Here we turn to 18 crystals of space group R-3. Their refractive index, birefringence, bulk modulus and shear modulus, as listed in the table, come from calculations with PBEsol performed in VASP 6.6.1.

```
crystal	long-wavelength refractive index	birefringence, extraordinary less ordinary index	bulk modulus (GPa)	shear modulus (GPa)
NaPF6	1.3	0.00	9.5	9.1
LiPF6	1.4	0.00	20.2	19.1
GaInF6	1.5	0.01	27.7	30.4
AlInF6	1.5	0.01	27.0	34.9
RbAlC2O6	1.6	-0.17	64.8	35.0
NaNbO3	2.0	-0.42	83.2	40.5
LiAlC2O6	1.7	-0.22	83.7	54.6
La2MgSiO6	2.2	-0.02	177.7	59.0
ScGaBi2O6	2.5	-0.21	114.9	66.1
Sc2GaInO6	2.1	-0.14	146.0	66.9
Mg6WTeO12	1.9	-0.05	135.6	68.4
Na2NbSbO6	2.2	0.01	146.9	69.4
Y2ScAlO6	2.1	-0.13	155.3	79.8
ScAlO3	2.1	-0.15	165.4	101.8
Li2MoGeO6	2.5	0.00	162.1	107.9
AlGaO3	1.9	-0.01	230.4	117.3
Al6MoO12	2.2	-0.04	227.9	118.3
Al2O3	1.8	-0.04	198.7	132.0
```

The table shows a general tendency for the bulk modulus to rise with the refractive index, even if individual crystals depart from it. Counter to this trend, the refractive index of ScGaBi2O6 (2.5) is higher than that of AlGaO3 (1.9), and yet the bulk modulus of ScGaBi2O6 (114.9 GPa) is lower than that of AlGaO3 (230.4 GPa).

In the case of Sc2GaInO6 and Al2O3, the trend fails as well. With 2.1, the refractive index of Sc2GaInO6 is higher than that of Al2O3 (1.8), whereas the bulk modulus of Sc2GaInO6, at 146.0 GPa, is lower than the 198.7 GPa of Al2O3. Of the crystals listed, 4 contain fluorine. Their mean refractive index is 1.4, against 2.1 for the remainder.